Crystals that contain selenium: band gaps

This table covers 14 crystals that contain selenium. It gives their band gaps, calculated with PBE. The program was GPAW. A relaxation with r2SCAN preceded these calculations. The mass column needs no calculation. The formula fixes it.

```json
[
  {"crystal": "Mg6TeSeO12 (R-3)", "band gap (eV)": 2.87, "mean atomic mass (u)": 27.22},
  {"crystal": "Na6ZnSe2S2 (Cmc2_1)", "band gap (eV)": 1.91, "mean atomic mass (u)": 38.67},
  {"crystal": "Mg4Se3S (P-43m)", "band gap (eV)": 2.77, "mean atomic mass (u)": 45.77},
  {"crystal": "Mg2ZnCdSe2S2 (C2/m)", "band gap (eV)": 0.60, "mean atomic mass (u)": 56.06},
  {"crystal": "LiAsSe2 (Cc)", "band gap (eV)": 0.72, "mean atomic mass (u)": 59.95},
  {"crystal": "AlGaCdSe4 (I-4)", "band gap (eV)": 1.68, "mean atomic mass (u)": 75.00},
  {"crystal": "GeSnSeS (R3m)", "band gap (eV)": 0.36, "mean atomic mass (u)": 75.59},
  {"crystal": "Mg3HgTe2Se2 (Pmmm)", "band gap (eV)": 0.00, "mean atomic mass (u)": 85.83},
  {"crystal": "TaNbSe5 (Pmm2)", "band gap (eV)": 0.54, "mean atomic mass (u)": 95.53},
  {"crystal": "Zn2CdHgTe2Se2 (Cmm2)", "band gap (eV)": 0.20, "mean atomic mass (u)": 107.11},
  {"crystal": "Cd2TeSe (P3m1)", "band gap (eV)": 0.19, "mean atomic mass (u)": 107.85},
  {"crystal": "Bi3AsSe3 (R3m)", "band gap (eV)": 0.98, "mean atomic mass (u)": 134.11},
  {"crystal": "Cd2Hg2Te3Se (Pmmm)", "band gap (eV)": 0.00, "mean atomic mass (u)": 135.97},
  {"crystal": "Pb3TeSe2 (P-3m1)", "band gap (eV)": 0.57, "mean atomic mass (u)": 151.19}
]
```

The mean atomic mass is almost equal for AlGaCdSe4 (75.00 u) and GeSnSeS (75.59 u). The band gap is not: 1.68 eV against 0.36 eV. There is a negative tendency. Where the mean atomic mass is higher, the band gap is mostly smaller. An exception: Pb3TeSe2 has a higher mean atomic mass than Mg3HgTe2Se2 (151.19 u against 85.83 u). Its band gap is larger all the same (0.57 eV against 0.00 eV). Bi3AsSe3 is also an exception. Its mean atomic mass is higher than that of GeSnSeS, 134.11 u against 75.59 u. Yet its band gap is larger: 0.98 eV against 0.36 eV.